# Crystals of space group I4/mmm: formation energy and density

Below are 9 crystals of space group I4/mmm with their formation energy and density. The values come from calculations with PBEsol, run in VASP 6.6.1. The calculations do not give the mean atomic mass. The formula does.

<table>
<tr><th>crystal</th><th>mean atomic mass (u)</th><th>formation energy (eV/atom)</th><th>density (g/cm³)</th></tr>
<tr><td>Hf5TiCr2N8</td><td>72.27</td><td>-1.60</td><td>11.33</td></tr>
<tr><td>BaCaPd4Sb4</td><td>109.01</td><td>-0.64</td><td>7.68</td></tr>
<tr><td>SrNi2As2</td><td>70.97</td><td>-0.71</td><td>6.85</td></tr>
<tr><td>Cd3SeS2</td><td>80.05</td><td>-0.50</td><td>6.43</td></tr>
<tr><td>LaMn2Si2</td><td>60.99</td><td>-0.57</td><td>6.15</td></tr>
<tr><td>Cr2Al</td><td>43.66</td><td>-0.12</td><td>5.94</td></tr>
<tr><td>Sr3Fe2Br2O5</td><td>51.20</td><td>-2.16</td><td>5.24</td></tr>
<tr><td>Sr2TiN2Cl2</td><td>46.00</td><td>-1.77</td><td>4.30</td></tr>
<tr><td>Sc2Al5Rh</td><td>40.97</td><td>-0.57</td><td>4.17</td></tr>
</table>

Crystals with a higher mean atomic mass mostly have a higher density. Compare BaCaPd4Sb4 and Hf5TiCr2N8. BaCaPd4Sb4 has a higher mean atomic mass, 109.01 u against 72.27 u. Yet its density is lower, 7.68 g/cm³ against 11.33 g/cm³. Density is mean atomic mass divided by volume per atom. BaCaPd4Sb4 has heavier atoms than Hf5TiCr2N8. But its volume per atom is 23.584 Å³, against 10.591 Å³. So BaCaPd4Sb4 is the less dense one. Hf5TiCr2N8 and SrNi2As2 are close in mean atomic mass (72.27 u and 70.97 u). They are far apart in density (11.33 g/cm³ and 6.85 g/cm³).